Crystals that contain bismuth, calculated elastic constant C33, elastic constant C13, elastic constant C12 and longitudinal speed of sound

Calculated values (SevenNet-0+D3(BJ), SevenNet 0.13.0) of the elastic constant C33, elastic constant C13, elastic constant C12 and longitudinal speed of sound are tabulated for 11 crystals that contain bismuth.

```
crystal    structure  C33 (GPa)  C13 (GPa)  C12 (GPa)  longitudinal speed of sound (km/s)
In4BiSb3       P-4m2         52         35      29.91                               3.042
Al2BiAs        P-4m2         71         50      42.24                               3.938
KLiBi2O6          R3        141         56      53.32                               4.690
LaGa2BiO6         R3        198         78     128.65                               5.303
ScGa2BiO6         R3        181         84     138.82                               5.648
NaSn2BiO6     P4/mmm        311         97      73.77                               6.051
In3BiO6           R3        149         97     137.10                               5.037
LiSn2BiO6     P4/mmm        317         99      72.03                               6.138
NaHf2BiO6     P4/mmm        335        105      75.26                               5.617
NaZr2BiO6     P4/mmm        321        109      77.43                               6.334
Ga2InBiO6      P-3m1        239        135     124.30                               5.609
```

The longitudinal speed of sound and the elastic constant C33 tend to increase together. ScGa2BiO6 and Ga2InBiO6 run against this. ScGa2BiO6 has the higher longitudinal speed of sound (5.648 km/s against 5.609 km/s), but its elastic constant C33, 181 GPa, is lower than the 239 GPa of Ga2InBiO6. The longitudinal speed of sound ranges from 3.042 km/s for In4BiSb3 to 6.334 km/s for NaZr2BiO6.